For 7 oxygen vacancies, this entry gives maximum shift of a host atom, outward shift of the neighbours, defect formation energy and gap between filled and empty levels as obtained from PBEsol+D3 calculations in SIESTA 5.4.2.

| crystal | crystal structure | defect | max. shift of a host atom (Å) | mean outward shift of neighbours (Å) | defect formation energy (eV) | gap between filled and empty levels (eV) |
|---|---|---|---|---|---|---|
| Cs2HgO2 | I4/mmm | O vacancy, −2% biaxial strain in the (001) plane, cell of 24 atoms | 0.18 | -0.173 | 2.463 | 1.6 |
| CdO | rock salt | O vacancy, cell of 31 atoms | 0.03 | -0.028 | 3.080 | 0.4 |
| In2O3 | R3m | O vacancy (site 3 of 3), cell of 34 atoms | 0.30 | 0.161 | 3.363 | 0.0 |
| SrSb2O6 | P-31m | O vacancy, cell of 26 atoms | 0.20 | -0.071 | 3.641 | 1.5 |
| NaHO | Pbcm | O vacancy, cell of 23 atoms | 1.10 | -1.081 | 4.023 | 4.0 |
| Al2CuAuO4 | P-6m2 | O vacancy (next to 3 Al and 1 Cu), cell of 31 atoms | 0.41 | -0.118 | 5.862 | 1.3 |
| Al4SiO8 | C2/m | O vacancy (next to 4 Al), cell of 25 atoms | 0.31 | -0.068 | 7.103 | 3.5 |

In this set the maximum shift of a host atom is largest for the O vacancy in NaHO (1.10 Å) and smallest for the O vacancy in CdO (0.03 Å). Crystals with a higher defect formation energy tend to have a larger maximum shift of a host atom as well. The O vacancy in Al4SiO8 runs against this tendency: its defect formation energy of 7.103 eV is higher than that of the O vacancy in NaHO (4.023 eV), yet its maximum shift of a host atom, 0.31 Å, is smaller than the 1.10 Å of the O vacancy in NaHO.

For these energies, the defects are taken as neutral and atoms are exchanged with the pure elements.